The table below lists the layer spacing, effective electron mass, effective hole mass and minimum direct gap of 6 sheets that contain selenium, all calculated with rev-vdW-DF2 in VASP.

```
crystal          form  layer spacing (Å)  electron mass (mₑ)  hole mass (mₑ)  minimum direct gap (eV)
Sn2SeS       3 layers               5.73                0.17            0.31                    0.978
Sb2Se3       2 layers               6.05                0.19            0.73                    0.846
ZnSnSeS      3 layers               7.91                0.46            1.71                    1.171
Ge5Sn3Se4S4  2 layers              11.11                0.26            0.31                    0.522
Ge5Sn3Se5S3  2 layers              11.13                0.25            0.27                    0.765
PbBi2Se4     2 layers              13.20                0.11            1.32                    0.465
```

If you sort by layer spacing, you will see the minimum direct gap fall as the layer spacing rises for most of the crystals, though not for every one. An exception to watch for is ZnSnSeS. Its layer spacing of 7.91 Å is above the 5.73 Å of Sn2SeS, and still its minimum direct gap (1.171 eV) is larger than that of Sn2SeS (0.978 eV). The largest layer spacing belongs to PbBi2Se4, with 13.20 Å, and the smallest layer spacing to Sn2SeS, with 5.73 Å.